Below are 9 crystals that contain tin. The bulk modulus, mean nearest-neighbour distance and minimum optical phonon frequency shown for them are PET-MAD-S 1.6 results from UPET 0.3.1.

```
crystal             bulk modulus (GPa)  mean nearest-neighbour distance (Å)  min. optical phonon at Γ (cm⁻¹)
Si3Ge2SnC2 (Pm)                  110.4                               2.0714                             67.5
CdSnN2 (R3m)                     116.5                               2.0835                             72.6
HgSnN2 (R3m)                     103.6                               2.1016                             48.4
Sn2INF4 (Pmmm)                    62.8                               2.1977                           −312.6
IrSnSe (P2_1/c)                  115.5                               2.5308                             77.9
HfW2SnSe8 (C2/m)                  34.6                               2.5820                           −134.9
La2Au2GeSn (P3m1)                 67.1                               2.8680                             31.2
Cd2Sn2Te3Se (C2/m)                45.5                               2.9991                            −38.1
ZnSn2Te3 (P-3m1)                  43.3                               3.0398                            −52.2
```

Put the mean nearest-neighbour distance next to the bulk modulus. Where the mean nearest-neighbour distance is larger, the bulk modulus is mostly lower. Not every pair follows this. For IrSnSe, the mean nearest-neighbour distance is 2.5308 Å, above the 2.1016 Å of HgSnN2. But the bulk modulus of IrSnSe is 115.5 GPa, which is higher than the 103.6 GPa of HgSnN2. The table lists the phonon frequencies. Any negative value in it is really an imaginary frequency. Where one shows up, the structure is not stable in this form.